Table of mean nearest-neighbour distance, band gap and effective electron mass for crystals of 5 elements

Calculated with PBEsol in VASP 6.6.1: mean nearest-neighbour distance, band gap and effective electron mass for 11 crystals of 5 elements.

| crystal | structure | mean nearest-neighbour distance (Å) | band gap (eV) | electron mass (mₑ) |
|---|---|---|---|---|
| BaSrCa2Sb2O | Imm2 | 2.78 | 0.604 | 0.172 |
| Ac4AsPH4Br2 | C2/m | 2.69 | 1.258 | 0.341 |
| Al3InCu2Au2Te8 | C2 | 2.61 | 0.445 | 0.051 |
| Zn7CdTe4Se2S2 | Pm | 2.48 | 0.373 | 0.090 |
| SrLiAl2InP4 | P-42m | 2.46 | 0.906 | 0.127 |
| Al2Ga4SbAs3P2 | Cm | 2.42 | 0.423 | 0.119 |
| MgZn2CdSe2S2 | Cm | 2.40 | 1.554 | 0.139 |
| Al2Ga3InAs2N4 | P1 | 2.04 | 1.226 | 0.124 |
| Sc2AlGa3PN5 | P3 | 1.99 | 2.281 | 0.442 |
| CsRbNa2Be2F8 | P3 | 1.85 | 6.289 | 0.580 |
| ZnCdC4S4N4 | I-4 | 1.46 | 3.548 | 2.485 |

Mean nearest-neighbour distance spans from 1.46 Å for ZnCdC4S4N4 to 2.78 Å for BaSrCa2Sb2O. Crystals with a larger band gap mostly have a smaller mean nearest-neighbour distance, with some exceptions. One exception: the band gap of Ac4AsPH4Br2 is larger than that of Al2Ga4SbAs3P2, 1.258 eV against 0.423 eV, yet its mean nearest-neighbour distance, 2.69 Å, is larger than 2.42 Å.